Table of surface energy, mean nearest-neighbour distance and work function, films with (010) faces

The table gives surface energy, mean nearest-neighbour distance and work function of 14 films with (010) faces. These are calculated values, obtained with PBE in the unnamed plane-wave code.

```
crystal         crystal structure    film  surface energy (J/m²)  mean nearest-neighbour distance (Å)  work function (eV)
CsYAg8(010)                  C2/m   7.1 Å                  0.514                                2.921               3.674
Ba3Al2Si2(010)               Immm  12.8 Å                  0.726                                2.925               3.089
Cu3AuSn4(010)                C2/m   8.5 Å                  0.740                                2.632               4.442
CrSb2(010)                   Pnnm   6.9 Å                  0.742                                2.761               4.667
HfWO4(010)                 Pmn2_1   9.8 Å                  1.038                                1.974               5.087
TiNbGe4(010)                 Amm2   3.7 Å                  1.411                                2.620               4.513
NiPtGe2(010)               Pmn2_1  11.2 Å                  1.468                                2.448               4.646
Ti2SiGe(010)                 C2/m   7.3 Å                  1.601                                2.634               4.098
HfVSi4(010)                  Amm2   7.1 Å                  1.613                                2.481               4.553
TiSi2(010)                   Immm  15.4 Å                  1.809                                2.629               4.311
Fe3Ni2(010)                  Fmmm   7.6 Å                  2.263                                2.431               4.674
NbMo(010)                    Cmmm   4.6 Å                  2.432                                2.613               4.430
Y2Sc3AlN6(010)               C2/m   4.9 Å                  2.499                                2.169               2.881
Nb2CN(010)                   C2/m   6.3 Å                  2.537                                2.087               3.740
```

- The surface energy of Nb2CN(010) is the highest in the set (2.537 J/m²). The surface energy of CsYAg8(010) is the lowest (0.514 J/m²).
- The trend is negative. Crystals whose surface energy is higher usually show a smaller mean nearest-neighbour distance.
- Compare NbMo(010) and HfWO4(010). Surface energy: 2.432 J/m² and 1.038 J/m². Mean nearest-neighbour distance: 2.613 Å and 1.974 Å. So NbMo(010) has the higher surface energy but the larger mean nearest-neighbour distance.
- For crystals that contain niobium (3 of them), the average surface energy is 2.127 J/m². For the others it is 1.365 J/m².